Calculations with LDA in the unnamed plane-wave code provided the minimum optical phonon frequency and mean nearest-neighbour distance of the 7 crystals of space group Cmmm in the table.

```
crystal	min. optical phonon at Γ (cm⁻¹)	mean nearest-neighbour distance (Å)
Sc3AlN4	180	2.147
WMoSi4	179	2.574
SnSiO4	135	1.822
Sc3GaN4	101	2.162
Al2NiCu	74	2.432
Al2CuIr	44	2.511
ZrNb3O8	-84	2.017
```

The largest mean nearest-neighbour distance in the table is found for WMoSi4, with 2.574 Å. The smallest mean nearest-neighbour distance is that of SnSiO4, with 1.822 Å. Sorting the crystals by mean nearest-neighbour distance does not produce any clear ordering in minimum optical phonon frequency. The negative entries in the phonon frequency table correspond to imaginary frequencies. Each such entry indicates that the structure is not stable in this form.